Below are calculated density of states near the Fermi level and defect formation energy for 8 point defects in crystals that contain tin. The method throughout is PBEsol, and the code is VASP.

```
crystal	crystal structure	defect	DOS within 0.4 eV of the Fermi level (states/eV per atom)	defect formation energy (eV)
TiSn3Te4S4	R3m	S vacancy (next to 3 Sn), cell of 23 atoms	0.494	1.228
Ni4CuAuSn2	R-3m	Au vacancy, cell of 31 atoms	0.555	1.055
SnAs	rock salt	Sn-on-As antisite, cell of 32 atoms	0.374	0.648
LiPd2Sn	Heusler	Sn-on-Li antisite, cell of 32 atoms	0.388	1.189
Cu3AuSn2Bi2	P3m1	Sn-on-Au antisite, cell of 32 atoms	0.382	0.728
LaSn3	Cu3Au type	Sn interstitial, cell of 33 atoms	0.538	1.734
Si2Ge5Sn	P3m1	Ge-on-Si antisite (site 1 of 2), cell of 32 atoms	0.096	-0.059
SiSn	R3m	Si-on-Sn antisite (site 3 of 5), cell of 30 atoms	0.112	0.083
```

The highest density of states near the Fermi level belongs to the Au vacancy in Ni4CuAuSn2, with 0.555 states/eV per atom, and the lowest density of states near the Fermi level to the Ge-on-Si antisite in Si2Ge5Sn, with 0.096 states/eV per atom. If you sort by defect formation energy, you will see the density of states near the Fermi level climb along with it for most of the crystals, though not for every one. For the S vacancy in TiSn3Te4S4 and the Au vacancy in Ni4CuAuSn2 the rule breaks down. The defect formation energy is 1.228 eV for the S vacancy in TiSn3Te4S4 and 1.055 eV for the Au vacancy in Ni4CuAuSn2, while the density of states near the Fermi level is 0.494 states/eV per atom for the S vacancy in TiSn3Te4S4 and 0.555 states/eV per atom for the Au vacancy in Ni4CuAuSn2, so the density of states near the Fermi level of the S vacancy in TiSn3Te4S4 is lower.

The defect energies refer to neutral defects, with atoms exchanged with the pure elements.